What follows are the calculated maximum atomic spin moment and lattice parameter a of 13 crystals of space group Pbam that contain nickel. The method was PBE+U, and the program was VASP 6.6.1. The mean atomic mass comes from the formula alone, not from the calculations.

| crystal | mean atomic mass (u) | max. spin moment of an atom (μB) | a (Å) |
|---|---|---|---|
| Al2Ni2Bi2O9 | 48.89 | 1.26 | 7.77 |
| Ga2Ni2Bi2O9 | 54.59 | 1.32 | 7.91 |
| Ga4Ni2O9 | 36.02 | 1.65 | 7.53 |
| Al2Ni2Sb2O9 | 37.26 | 1.68 | 8.01 |
| Lu2Ni2O5 | 60.81 | 1.74 | 6.02 |
| Y2Ni2O5 | 41.69 | 1.74 | 6.13 |
| V2NiPtO6 | 45.17 | 1.78 | 7.39 |
| Na2NiF4 | 25.81 | 1.84 | 5.61 |
| MnNiPt2O6 | 59.98 | 3.68 | 7.03 |
| K2FeNiF6 | 30.67 | 3.76 | 5.80 |
| Eu2Sc2Ni7Ge2 | 73.07 | 6.72 | 6.84 |
| Eu2GaNi2 | 98.21 | 6.73 | 6.87 |
| Gd2NiB10 | 37.02 | 6.86 | 5.58 |

The maximum atomic spin moment and the lattice parameter a mostly pull in opposite directions. A larger maximum atomic spin moment usually comes with a smaller lattice parameter a. Compare Eu2GaNi2 with Na2NiF4. The maximum atomic spin moment is 6.73 μB for Eu2GaNi2 and 1.84 μB for Na2NiF4. The lattice parameter a is 6.87 Å for Eu2GaNi2 and 5.61 Å for Na2NiF4. So Eu2GaNi2 has the larger maximum atomic spin moment but the larger lattice parameter a.

At the top of the lattice parameter a scale sits Al2Ni2Sb2O9, with 8.01 Å. At the bottom sits Gd2NiB10, with 5.58 Å. On average, the lattice parameter a is 7.22 Å for the 8 crystals that contain oxygen. For the rest, it is 6.14 Å.